For 18 cadmium vacancies, we calculated the outward shift of the neighbours, defect formation energy and maximum shift of a host atom with PBEsol, using VASP. The results are collected in the table that follows.

```
crystal     crystal structure                                                                 defect  mean outward shift of neighbours (Å)  defect formation energy (eV)  max. shift of a host atom (Å)
Cd6Se5S                  P3m1                             Cd vacancy (site 6 of 6), cell of 35 atoms                                 -0.25                         3.360                           0.30
HgCdTe2                  P3m1                                           Cd vacancy, cell of 35 atoms                                 -0.30                         2.095                           0.35
Cd2AsI                    R3m                             Cd vacancy (4-fold site), cell of 27 atoms                                  0.20                         0.854                           0.20
Cd3HgS4                  P3m1                             Cd vacancy (site 2 of 3), cell of 31 atoms                                 -0.10                         3.893                           0.17
Al2CdS4                   I-4                                           Cd vacancy, cell of 34 atoms                                 -0.22                         4.178                           0.26
ZnCd3S4                  P3m1                             Cd vacancy (site 1 of 3), cell of 31 atoms                                 -0.13                         3.853                           0.15
ZnCd6S7                    R3                             Cd vacancy (site 2 of 2), cell of 27 atoms                                 -0.12                         4.010                           0.18
ZnCdO2                  P-4m2  Cd vacancy, −2.4% biaxial strain in the (001) plane, cell of 31 atoms                                  0.06                         4.289                           0.29
CsCdCl3      cubic perovskite                                           Cd vacancy, cell of 39 atoms                                  0.16                         4.558                           0.16
Al8Cd2NiPt               P2/m                             Cd vacancy (site 2 of 2), cell of 23 atoms                                 -0.30                         0.376                           0.54
Cd3TeSe2                 P3m1                             Cd vacancy (site 4 of 6), cell of 35 atoms                                 -0.19                         2.667                           0.41
CdTiO3                   Imma                                           Cd vacancy, cell of 39 atoms                                  0.12                         4.453                           0.13
Zn3Cd3SeS5               P3m1                             Cd vacancy (site 2 of 3), cell of 35 atoms                                 -0.23                         3.640                           0.23
MgCdS2                   P3m1                                           Cd vacancy, cell of 35 atoms                                 -0.09                         4.356                           0.13
Cd6SeS5                    Cm                             Cd vacancy (site 4 of 6), cell of 23 atoms                                 -0.17                         3.646                           0.27
CdZnS2                    R3m                                           Cd vacancy, cell of 27 atoms                                 -0.23                         3.617                           0.30
Zn3CdO4                  P3m1                                           Cd vacancy, cell of 31 atoms                                  0.03                         4.372                           0.18
MgCdTe2                  P3m1                                           Cd vacancy, cell of 35 atoms                                 -0.26                         2.814                           0.31
```

The highest defect formation energy belongs to the Cd vacancy in CsCdCl3 (4.558 eV), while the Cd vacancy in Al8Cd2NiPt has the lowest (0.376 eV). Crystals with a higher defect formation energy tend to have a smaller maximum shift of a host atom. The tendency does not hold everywhere. Compared with the Cd vacancy in Cd2AsI, the Cd vacancy in CdZnS2 has a higher defect formation energy (3.617 eV against 0.854 eV) but a larger maximum shift of a host atom (0.30 Å against 0.20 Å).